For 9 crystals of four elements, the formation energies below were calculated with PBE in CP2K. No calculation enters the mean atomic mass, which follows from the formula.

```
crystal      structure  mean atomic mass (u)  formation energy (eV/atom)
TaAsP4O10           Pc                 33.73                     −1.6326
Zr2HfGeO8        P-4m2                 46.80                     −2.8514
ZrHf2TaO8         Pmm2                 63.10                     −3.2181
Al8Cu4AgIr3         Cm                 72.16                     −0.3338
ScTaInC           P3m1                 88.18                     −0.5612
BaZrAu2Se4        Imm2                117.30                     −0.7662
Pb4Te2SeS         P2/m                149.38                     −0.4845
ScTaGePb3           C2                153.36                      0.1569
BaHfAu8Sb4        C2/m                169.90                     −0.1530
```

Crystals with a higher formation energy mostly have a higher mean atomic mass. Compare TaAsP4O10 and ZrHf2TaO8: the formation energy is −1.6326 eV/atom against −3.2181 eV/atom, the mean atomic mass 33.73 u against 63.10 u, so TaAsP4O10 combines a higher formation energy with a mean atomic mass that is lower.

The 3 crystals that contain oxygen have a mean formation energy of −2.5674 eV/atom, the others one of −0.3570 eV/atom. The formation energy ranges from −3.2181 eV/atom for ZrHf2TaO8 to 0.1569 eV/atom for ScTaGePb3.